I ran 9 niobium vacancies through the unnamed plane-wave code at the PBEsol level. The table gives their outward shift of the neighbours, defect formation energy, maximum shift of a host atom and density of states near the Fermi level.

| crystal | crystal structure | defect | mean outward shift of neighbours (Å) | defect formation energy (eV) | max. shift of a host atom (Å) | DOS within 0.4 eV of the Fermi level (states/eV per atom) |
|---|---|---|---|---|---|---|
| Nb10Si6C | P-31m | Nb vacancy (site 2 of 3), cell of 33 atoms | -0.1 | 1.926 | 0.12 | 0.5 |
| NbSi2 | P6_422 | Nb vacancy, cell of 26 atoms | -0.1 | 2.131 | 0.15 | 0.3 |
| Nb15In | Pm-3m | Nb vacancy (site 4 of 4), cell of 31 atoms | 0.0 | 2.736 | 0.14 | 1.1 |
| Ta6Nb | R-3 | Nb vacancy, cell of 34 atoms | -0.1 | 3.159 | 0.13 | 1.3 |
| NbWSi3Ge | Pm | Nb vacancy (next to 2 Ge and 8 Si), cell of 23 atoms | -0.1 | 3.848 | 0.15 | 0.3 |
| TaNbC2 | R-3m | Nb vacancy, cell of 27 atoms | 0.0 | 4.481 | 0.10 | 0.3 |
| NbW3 | P4/mmm | Nb vacancy, cell of 31 atoms | 0.0 | 4.869 | 0.04 | 0.6 |
| NbFeF6 | Fm-3m | Nb vacancy, cell of 31 atoms | 0.3 | 5.517 | 0.27 | 0.3 |
| ScNbC2 | R-3m | Nb vacancy, cell of 27 atoms | 0.1 | 9.528 | 0.12 | 0.3 |

Crystals with a larger outward shift of the neighbours mostly have a higher defect formation energy as well. It's a tendency, not a rule. It doesn't hold for every pair. The Nb vacancy in Nb15In has an outward shift of the neighbours of 0.0 Å and the Nb vacancy in NbWSi3Ge one of -0.1 Å. Still, the defect formation energy of the Nb vacancy in Nb15In (2.736 eV) is lower than that of the Nb vacancy in NbWSi3Ge (3.848 eV).

Of these crystals, 3 contain silicon. Their mean defect formation energy is 2.635 eV, against 5.048 eV for the rest. Of all these crystals, the Nb vacancy in ScNbC2 has the highest defect formation energy and the Nb vacancy in Nb10Si6C the lowest. The values are 9.528 eV and 1.926 eV.